This table holds calculated mean nearest-neighbour distance, formation energy and net spin moment per atom for 10 crystals of three elements. The calculations used PBEsol and were run in the unnamed code.

| crystal | structure | mean nearest-neighbour distance (Å) | formation energy (eV/atom) | net moment per atom (μB) |
|---|---|---|---|---|
| Fe4S3F5 | Cmcm | 2.06 | -1.14 | 1.244 |
| Cr2CdS4 | spinel | 2.40 | -0.72 | 0.857 |
| NaCrO2 | R-3m | 2.09 | -1.91 | 0.750 |
| FeCuSe2 | R-3m | 2.50 | -0.06 | 0.676 |
| ErNbO4 | I-4m2 | 2.01 | -2.99 | 0.500 |
| CoCuAg2 | Heusler | 2.62 | 0.39 | 0.383 |
| MgMnF6 | Fm-3m | 1.82 | -2.79 | 0.375 |
| CoPdB | Ima2 | 2.10 | -0.08 | 0.239 |
| Ti3CrN4 | P-6m2 | 2.08 | -1.34 | 0.155 |
| TiCoGe | P-62m | 2.44 | -0.67 | 0.049 |

At the top of the formation energy range is CoCuAg2 with 0.39 eV/atom, and at the bottom is ErNbO4 with -2.99 eV/atom. Where the formation energy is higher, the mean nearest-neighbour distance is mostly larger too. The tendency does not hold for Fe4S3F5 and NaCrO2. With -1.14 eV/atom against -1.91 eV/atom, Fe4S3F5 has the higher formation energy, but its mean nearest-neighbour distance, 2.06 Å, is smaller than that of NaCrO2, 2.09 Å. I split the table into the 3 crystals that contain cobalt and the others. The mean formation energy is -0.12 eV/atom in the first group and -1.56 eV/atom in the second.